**Crystals that contain arsenic and their calculated effective electron mass and band gap**

For 8 crystals that contain arsenic, I computed the effective electron mass and band gap with VASP at the MS2 level, and the results are collected in the following table. I took the structures from an earlier relaxation with r2SCAN. The column of mean atomic masses is derived from the formulas alone.

```
crystal            electron mass (mₑ)  mean atomic mass (u)  band gap (eV)
RbSn2As3O12 (R-3)               0.403                 41.09            3.1
InAsO4 (P3_121)                 0.370                 42.29            2.8
TaNb2AsO10 (Pm)                 0.991                 42.98            1.8
K2As4S7 (C2/c)                  1.611                 46.33            2.1
Ga2BAsP2 (I-4m2)                0.361                 47.85            0.9
Ag3AsS3 (R3c)                   0.456                 70.67            1.3
AlGa2SbAs2 (Cm)                 0.074                 73.01            1.0
Al3Ga3Sb4As2 (Cm)               0.146                 77.25            0.7
```

At 3.1 eV, the band gap of RbSn2As3O12 is the largest in the set. The smallest band gap belongs to Al3Ga3Sb4As2, with 0.7 eV. The table shows a general trend of lower mean atomic masses in crystals with larger band gaps.

The tendency does not hold for K2As4S7 and TaNb2AsO10. The band gap is 2.1 eV for K2As4S7 and 1.8 eV for TaNb2AsO10, so it is larger for K2As4S7, whereas the mean atomic mass of K2As4S7 (46.33 u) is higher than that of TaNb2AsO10 (42.98 u). Taking the 3 crystals that contain oxygen as a group, I obtain a mean band gap of 2.6 eV, against 1.2 eV for all other entries.